## Crystals that contain nickel: calculated maximum zone-centre phonon frequency without LO shift and net spin moment per atom

For 10 crystals that contain nickel, the maximum zone-centre phonon frequency without LO shift and net spin moment per atom were calculated with PBE in the unnamed code. The values are collected in the following table.

| crystal | max. phonon at Γ, no LO shift (cm⁻¹) | net moment per atom (μB) |
|---|---|---|
| FeNi (P4/mmm) | 287.2 | 1.630 |
| CaNi3C (Pm-3m) | 479.8 | 0.074 |
| MnNi2Hg (Heusler) | 211.0 | 1.145 |
| La2NiSnO6 (P2_1/c) | 574.9 | 0.200 |
| GdNi2Ge2 (I4/mmm) | 248.3 | 1.435 |
| TiAl2Ni (I4/mmm) | 341.2 | 0.257 |
| Al5CoNi4 (P4/m) | 351.7 | 0.030 |
| MnInNi2 (Heusler) | 215.4 | 1.060 |
| CoNiF4 (Cmmm) | 461.0 | 0.167 |
| Co2NiRu3 (P4/mmm) | 221.0 | 0.609 |

A crystal with a larger net spin moment per atom usually has a lower maximum zone-centre phonon frequency without LO shift, with some exceptions. One counterexample is FeNi, whose net spin moment per atom of 1.630 μB is larger than that of MnInNi2 (1.060 μB). Its maximum zone-centre phonon frequency without LO shift of 287.2 cm⁻¹ is nevertheless higher than the 215.4 cm⁻¹ found for MnInNi2. A further exception is La2NiSnO6 against Al5CoNi4: its net spin moment per atom is larger (0.200 μB against 0.030 μB), yet its maximum zone-centre phonon frequency without LO shift is higher (574.9 cm⁻¹ against 351.7 cm⁻¹). Of all entries, La2NiSnO6 shows the highest maximum zone-centre phonon frequency without LO shift and MnNi2Hg the lowest, with values of 574.9 cm⁻¹ and 211.0 cm⁻¹.